## Formation energy and mean nearest-neighbour distance of crystals that contain zirconium

The table below lists the formation energy and mean nearest-neighbour distance of 9 crystals that contain zirconium, calculated with PBEsol in VASP 6.6.1.

| crystal | structure | formation energy (eV/atom) | mean nearest-neighbour distance (Å) |
|---|---|---|---|
| ZrCo5IrGe6 | Cmm2 | -0.4022 | 2.43 |
| ZrTiPb2Se6 | Cm | -0.7517 | 2.54 |
| ZrHf2PC | R3m | -0.8365 | 2.38 |
| ZrNbN2 | P-6 | -1.4740 | 2.15 |
| Zr3O | R-3c | -1.4957 | 2.25 |
| Zr4N3 | R3m | -1.6838 | 2.26 |
| ZrNbPb2O6 | P4/mmm | -2.2980 | 2.20 |
| ZrMoO4 | P2_1 | -2.6260 | 2.04 |
| Ca3ZrHfO7 | I4mm | -3.2461 | 2.13 |

The highest formation energy belongs to ZrCo5IrGe6, at -0.4022 eV/atom. The lowest belongs to Ca3ZrHfO7, at -3.2461 eV/atom. As a rule, the mean nearest-neighbour distance tends to be larger where the formation energy is higher. Compare ZrNbN2 and Zr4N3: ZrNbN2 has a higher formation energy, -1.4740 eV/atom against -1.6838 eV/atom, and still its mean nearest-neighbour distance of 2.15 Å is smaller than the 2.26 Å of Zr4N3. Splitting the table helps here: 4 crystals contain oxygen, with a mean formation energy of -2.4165 eV/atom, while the other crystals average -1.0296 eV/atom.